Films with (001) faces: net spin moment per atom, mean nearest-neighbour distance and work function

Using Quantum ESPRESSO with PBEsol, the net spin moment per atom, mean nearest-neighbour distance and work function were calculated for 7 films with (001) faces. The table below shows what came out.

| crystal | crystal structure | film | net moment per atom (μB) | mean nearest-neighbour distance (Å) | work function (eV) |
|---|---|---|---|---|---|
| Mg2MnB6(001) | C2/m | 6.1 Å | 0.2 | 1.8732 | 3.9 |
| Mn2Co(001) | Fmmm | 18.0 Å | 1.5 | 2.3827 | 5.0 |
| Ni(001) | fcc | 8.7 Å | 0.7 | 2.4142 | 5.0 |
| MgCo2O3(001) | – | 12 Å, Mg at the surface | 1.0 | 2.0486 | 2.9 |
| FeCo5(001) | P2/m | 18.1 Å | 1.8 | 2.4318 | 5.2 |
| MnAu2(001) | I4/mmm | 12.9 Å | 1.4 | 2.7363 | 4.9 |
| MnSi(001) | P2_13 | 4.5 Å | 1.1 | 2.3351 | 4.5 |

The work function spans a range from 2.9 eV for MgCo2O3(001) up to 5.2 eV for FeCo5(001). These are the smallest and largest values in the table. As a rule, crystals with a larger mean nearest-neighbour distance also have a larger work function, though the rule does not hold in every case. One exception is given by MnAu2(001) and Mn2Co(001), with values of mean nearest-neighbour distance of 2.7363 Å and 2.3827 Å and values of work function of 4.9 eV and 5.0 eV. Here the crystal with the larger mean nearest-neighbour distance, MnAu2(001), has the smaller work function.